Calculated density, volume per atom and formation energy of crystals that contain carbon

The table lists the density, volume per atom and formation energy of 17 crystals that contain carbon, calculated with LDA in SIESTA.

```json
[
  {"crystal": "TiVCN (R3m)", "density (g/cm³)": 5.80, "volume per atom (Å³)": 8.9, "formation energy (eV/atom)": -1.4530},
  {"crystal": "Ti4TaC2N3 (R3m)", "density (g/cm³)": 7.57, "volume per atom (Å³)": 9.6, "formation energy (eV/atom)": -1.7825},
  {"crystal": "NaZnCO3F (P-6m2)", "density (g/cm³)": 3.72, "volume per atom (Å³)": 10.7, "formation energy (eV/atom)": -2.0795},
  {"crystal": "Nb4C3N (Pm-3m)", "density (g/cm³)": 8.13, "volume per atom (Å³)": 10.8, "formation energy (eV/atom)": -0.9005},
  {"crystal": "HfTa2NbC4 (R3m)", "density (g/cm³)": 12.80, "volume per atom (Å³)": 11.0, "formation energy (eV/atom)": -0.8188},
  {"crystal": "HfTaC2 (P2/m)", "density (g/cm³)": 14.13, "volume per atom (Å³)": 11.3, "formation energy (eV/atom)": -0.9413},
  {"crystal": "W2Ge3C5 (I-4m2)", "density (g/cm³)": 8.76, "volume per atom (Å³)": 12.2, "formation energy (eV/atom)": 0.6001},
  {"crystal": "TiTaSiC (R3m)", "density (g/cm³)": 8.57, "volume per atom (Å³)": 13.0, "formation energy (eV/atom)": -0.6733},
  {"crystal": "HfSi4Ge2C3 (Imm2)", "density (g/cm³)": 5.45, "volume per atom (Å³)": 14.4, "formation energy (eV/atom)": 0.0976},
  {"crystal": "Al2CS (I-42d)", "density (g/cm³)": 2.72, "volume per atom (Å³)": 15.0, "formation energy (eV/atom)": -0.6692},
  {"crystal": "Si4GeC (C222_1)", "density (g/cm³)": 3.37, "volume per atom (Å³)": 16.2, "formation energy (eV/atom)": 0.0927},
  {"crystal": "NbSiSnC (P3m1)", "density (g/cm³)": 6.46, "volume per atom (Å³)": 16.2, "formation energy (eV/atom)": 0.4843},
  {"crystal": "Sc4GeC2 (R3m)", "density (g/cm³)": 3.70, "volume per atom (Å³)": 17.7, "formation energy (eV/atom)": -0.2840},
  {"crystal": "TaBiC2 (R3m)", "density (g/cm³)": 9.35, "volume per atom (Å³)": 18.4, "formation energy (eV/atom)": 0.8007},
  {"crystal": "GeSn4C3 (R3m)", "density (g/cm³)": 6.55, "volume per atom (Å³)": 18.5, "formation energy (eV/atom)": 0.8219},
  {"crystal": "Ca3CS (Pm-3m)", "density (g/cm³)": 2.50, "volume per atom (Å³)": 21.8, "formation energy (eV/atom)": -0.7014},
  {"crystal": "Ge3Sn4C (P-43m)", "density (g/cm³)": 5.90, "volume per atom (Å³)": 24.8, "formation energy (eV/atom)": 0.3716}
]
```

The largest volume per atom in the table belongs to Ge3Sn4C, at 24.8 Å³, and the smallest to TiVCN, at 8.9 Å³. The formation energy and the volume per atom tend to rise together: a higher formation energy usually goes with a larger volume per atom. Compare W2Ge3C5 and Ca3CS: the formation energy is 0.6001 eV/atom for W2Ge3C5 and -0.7014 eV/atom for Ca3CS, while the volume per atom is 12.2 Å³ and 21.8 Å³. So the crystal with the higher formation energy here has the smaller volume per atom. The 3 crystals that contain tin have a mean volume per atom of 19.8 Å³, the others one of 13.6 Å³.